This table lists 6 crystals of space group R-3m that contain sulfur. For each one it gives the formation energy and shear modulus. All values were calculated with LDA in CP2K.

| crystal | formation energy (eV/atom) | shear modulus (GPa) |
|---|---|---|
| Cs2CdS2O6 | -1.76 | 23.3 |
| Hg2SeS | -0.16 | 26.0 |
| As2Te2S | -0.12 | 26.6 |
| TiSn3S8 | -0.69 | 28.7 |
| Pb2SeS | -0.56 | 35.9 |
| Cd2SeS | -0.51 | 36.1 |

The formation energy doesn't tell you much about the shear modulus here. They aren't related in any clear way. For the formation energy, the two ends are As2Te2S at -0.12 eV/atom and Cs2CdS2O6 at -1.76 eV/atom.